This table covers 20 crystals that contain mercury. For each of them it gives the mean nearest-neighbour distance and elastic constant C33. The values come from SevenNet-0 calculations run in SevenNet 0.13.0.

| crystal | structure | mean nearest-neighbour distance (Å) | C33 (GPa) |
|---|---|---|---|
| Ca2Hg3Si | R-3m | 3.0577 | 60.45 |
| LaGaHg | P-6m2 | 2.9753 | 45.49 |
| LaAl3Hg | I4mm | 2.7879 | 104.12 |
| HgCdSe2 | P3m1 | 2.6982 | 62.96 |
| Hg6Te3SeS2 | P31m | 2.6839 | 52.82 |
| FeHgPt2 | P4/mmm | 2.6758 | 121.30 |
| CdHgTeS | R3m | 2.6630 | 63.47 |
| Hg2SeS | P-4m2 | 2.6382 | 53.15 |
| Cd3HgSeS3 | P3m1 | 2.5971 | 77.86 |
| ZnHgTeS | R3m | 2.5710 | 77.16 |
| Ag2HgGeSe4 | I-42m | 2.5286 | 54.94 |
| Sr2CrHgS4 | P4/mmm | 2.5130 | 86.10 |
| MgHgS2 | R-3m | 2.4067 | 179.79 |
| AgHg2N | P4/mmm | 2.2740 | 72.27 |
| Be3HgSeS3 | P3m1 | 2.2002 | 124.22 |
| LiHg5O3F5 | R3m | 2.1600 | 66.80 |
| Hg2SnF6 | P-62m | 2.1582 | 96.52 |
| Be7HgTe2S6 | P3m1 | 2.1542 | 138.55 |
| Mg6HgO7 | I4/mmm | 2.0966 | 210.27 |
| Zn3HgO4 | P3m1 | 2.0286 | 205.36 |

Where the elastic constant C33 is higher, the mean nearest-neighbour distance is mostly smaller. An exception appears with LaAl3Hg and Ag2HgGeSe4. With 104.12 GPa, LaAl3Hg has the higher elastic constant C33, while Ag2HgGeSe4 has 54.94 GPa. The mean nearest-neighbour distance of LaAl3Hg, 2.7879 Å, is larger than the 2.5286 Å of Ag2HgGeSe4.